**Mean nearest-neighbour distance, minimum direct gap and density across crystals of two elements**

We calculate the mean nearest-neighbour distance, minimum direct gap and density of 14 crystals of two elements with PW91, using VASP, and collect the results below. We take the mean atomic mass from the formula. It is not a calculation result.

| crystal | structure | mean nearest-neighbour distance (Å) | mean atomic mass (u) | minimum direct gap (eV) | density (g/cm³) |
|---|---|---|---|---|---|
| HfO2 | fluorite | 2.1962 | 70.16 | 3.801 | 10.716 |
| HfO2 | Pca2_1 | 2.0678 | 70.16 | 4.570 | 10.358 |
| PbSe | rock salt | 3.1035 | 143.09 | 0.395 | 7.949 |
| PbTe | rock salt | 3.2814 | 167.40 | 0.807 | 7.867 |
| Sn3N4 | I-43d | 2.0755 | 58.88 | 0.233 | 6.396 |
| Cu2O | Pn-3m | 1.8641 | 47.70 | 0.490 | 5.956 |
| GaAs | wurtzite | 2.4843 | 72.32 | 0.164 | 5.069 |
| Nb2O5 | C2/m | 1.8846 | 37.97 | 2.677 | 4.293 |
| BaS | rock salt | 3.2249 | 84.70 | 2.288 | 4.193 |
| Si3Ge5 | P3m1 | 2.4240 | 55.93 | 0.293 | 4.116 |
| AlAs | wurtzite | 2.4787 | 50.95 | 1.699 | 3.597 |
| SiC | P6_3mc | 1.8945 | 20.05 | 3.369 | 3.171 |
| Li2Se | antifluorite | 2.6050 | 30.95 | 3.368 | 2.833 |
| CaC2 | I4/mmm | 1.6942 | 21.37 | 2.400 | 2.205 |

In general, where the mean atomic mass is higher, the mean nearest-neighbour distance is larger too. One exception is HfO2 (Pca2_1) compared with Li2Se. Its mean atomic mass is higher (70.16 u against 30.95 u), while its mean nearest-neighbour distance is smaller (2.0678 Å against 2.6050 Å). The mean nearest-neighbour distance ranges from 1.6942 Å for CaC2 up to 3.2814 Å for PbTe.